For 6 crystals that contain nitrogen, the effective electron mass, volume per atom and basal-plane lattice thermal conductivity at 300 K were calculated with r2SCAN using the unnamed plane-wave code, and the results are given in the table.

```json
[
  {"crystal": "Si3Ge3N8 (R-3m)", "electron mass (mₑ)": 0.327, "volume per atom (Å³)": 9.066, "basal-plane lattice thermal conductivity at 300 K (W/(m K))": 49},
  {"crystal": "Sc2AlIn2N5 (R3m)", "electron mass (mₑ)": 0.637, "volume per atom (Å³)": 11.266, "basal-plane lattice thermal conductivity at 300 K (W/(m K))": 7},
  {"crystal": "YSc2In2N5 (R3m)", "electron mass (mₑ)": 0.584, "volume per atom (Å³)": 12.511, "basal-plane lattice thermal conductivity at 300 K (W/(m K))": 10},
  {"crystal": "Ga6AsN5 (P31m)", "electron mass (mₑ)": 0.149, "volume per atom (Å³)": 12.858, "basal-plane lattice thermal conductivity at 300 K (W/(m K))": 50},
  {"crystal": "Al2In3N5 (R3m)", "electron mass (mₑ)": 0.123, "volume per atom (Å³)": 13.452, "basal-plane lattice thermal conductivity at 300 K (W/(m K))": 60},
  {"crystal": "AlIn4N5 (R3m)", "electron mass (mₑ)": 0.049, "volume per atom (Å³)": 14.542, "basal-plane lattice thermal conductivity at 300 K (W/(m K))": 54}
]
```

An inverse relation between effective electron mass and basal-plane lattice thermal conductivity at 300 K is seen: the crystals with a larger effective electron mass mostly show a lower basal-plane lattice thermal conductivity at 300 K. The tendency does not hold for Al2In3N5 and AlIn4N5. With an effective electron mass of 0.123 mₑ, Al2In3N5 exceeds AlIn4N5 (0.049 mₑ), but its basal-plane lattice thermal conductivity at 300 K, 60 W/(m K), is higher than that of AlIn4N5, 54 W/(m K). The largest effective electron mass in the table is found for Sc2AlIn2N5 (0.637 mₑ), and the smallest effective electron mass for AlIn4N5 (0.049 mₑ).